The table lists the calculated surface energy and mean nearest-neighbour distance of 21 films with (11-20) faces. All values were obtained with PBE in GPAW 26.7.0.

```
crystal          crystal structure    film  surface energy (J/m²)  mean nearest-neighbour distance (Å)
TaP(11-20)                 WC type   8.3 Å                    2.5                                2.498
TaNbP2(11-20)                P-6m2   6.6 Å                    2.4                                2.483
NbSiC2(11-20)                  R3m   8.0 Å                    1.7                                1.913
NaCoO2(11-20)                 R-3m   5.9 Å                    1.5                                1.986
HfSiC2(11-20)                  R3m   8.3 Å                    1.4                                1.942
LiHfGa(11-20)                P-6m2  11.0 Å                    1.4                                2.647
Sc2SeC(11-20)                 R-3m   7.0 Å                    1.4                                2.287
YGa2(11-20)                 P6/mmm   6.4 Å                    1.2                                2.747
Al2CS(11-20)                   R3m  10.4 Å                    1.1                                2.019
AlCu(11-20)                   R-3m   7.0 Å                    1.1                                2.562
TaInS2(11-20)                P-6m2   5.0 Å                    1.0                                2.543
Al2AsP(11-20)                 P3m1  11.9 Å                    0.7                                2.385
AlGa2As3(11-20)               P3m1  10.2 Å                    0.6                                2.474
CoPdSeO(11-20)                 R3m   6.3 Å                    0.5                                1.994
AlIn2P3(11-20)                P3m1   4.1 Å                    0.5                                2.413
ZnS(11-20)                  P6_3mc   9.6 Å                    0.4                                2.307
GaBAs2(11-20)                  R3m  11.2 Å                    0.4                                2.173
GeTe(11-20)                    R3m   6.3 Å                    0.3                                2.690
AlInBAs3(11-20)               P3m1   5.9 Å                    0.2                                2.280
Rb2PtC2(11-20)               P-3m1   5.5 Å                    0.2                                2.085
ZnTe(11-20)               wurtzite   4.4 Å                    0.2                                2.587
```

A systematic dependence of the mean nearest-neighbour distance on the surface energy cannot be identified from these data. With 2.747 Å, YGa2(11-20) has the largest mean nearest-neighbour distance of all crystals in the table, whereas the mean nearest-neighbour distance of NbSiC2(11-20) is smallest, at 1.913 Å.